I calculated the densities of states near the Fermi level of 8 crystals of two elements with revPBE, using Elk, and collected the results in the following table. For the geometry, structures that had previously been relaxed with PBEsol were used. The mean atomic mass was not calculated in the runs. It was worked out from the chemical formula.

| crystal | structure | mean atomic mass (u) | DOS within 0.2 eV of the Fermi level (states/eV per atom) |
|---|---|---|---|
| ScAl | CsCl type | 36.0 | 0.4 |
| NbRu | P4/mmm | 97.0 | 1.2 |
| Hf4Al3 | P6/mmm | 113.6 | 0.4 |
| GeSn | NiAs type | 95.7 | 0.5 |
| MoC | WC type | 54.0 | 0.2 |
| Al3Rh | Cu3Au type | 46.0 | 0.3 |
| MnNi | CsCl type | 56.8 | 0.8 |
| TiB2 | P6/mmm | 23.2 | 0.1 |

NbRu had the highest density of states near the Fermi level of all the crystals, 1.2 states/eV per atom, whereas the density of states near the Fermi level of TiB2 was the lowest, 0.1 states/eV per atom. Crystals with a higher density of states near the Fermi level tended to have a higher mean atomic mass as well. The trend was broken by MnNi and Hf4Al3: although the density of states near the Fermi level of MnNi (0.8 states/eV per atom) was higher than that of Hf4Al3 (0.4 states/eV per atom), its mean atomic mass (56.8 u) was lower than that of Hf4Al3 (113.6 u). Another exception was ScAl compared with MoC. With 0.4 states/eV per atom, ScAl had the higher density of states near the Fermi level (against 0.2 states/eV per atom for MoC), yet we obtained a lower mean atomic mass for ScAl, 36.0 u against 54.0 u.